Crystals that contain selenium, calculated band gaps

Calculations with LAK in VASP 6.6.1 gave the band gaps shown here. The set covers 14 crystals that contain selenium. Geometry relaxation was done separately, using PBE. Mean atomic mass comes from the formula, not from the calculations.

```
crystal,band gap (eV),mean atomic mass (u)
CrSe (NiAs type),0.000,65.5
Cd2SeS (R-3m),0.558,84.0
SrSnSe2 (R-3m),1.672,91.1
In2CdSe4 (I-42m),1.472,94.0
Zr3Hf2Se10 (I4/mmm),0.000,94.7
Cd4TeSe2S (P2/m),0.000,95.9
BaSrCrBiSe6 (F-43m),0.000,96.0
ZrHfSe4 (Pc),1.179,97.6
Cd2TeSe (C2/m),0.000,107.8
NbTl3Se4 (I-43m),2.477,127.7
CdW6SnSe6 (P-6),0.000,129.1
Pb2SeS (R-3m),1.082,131.4
Pb4Te2SeS (P2/m),1.145,149.4
Pb3TeSe2 (Immm),0.974,151.2
```

Sorting by mean atomic mass does not sort the band gap in any clear way.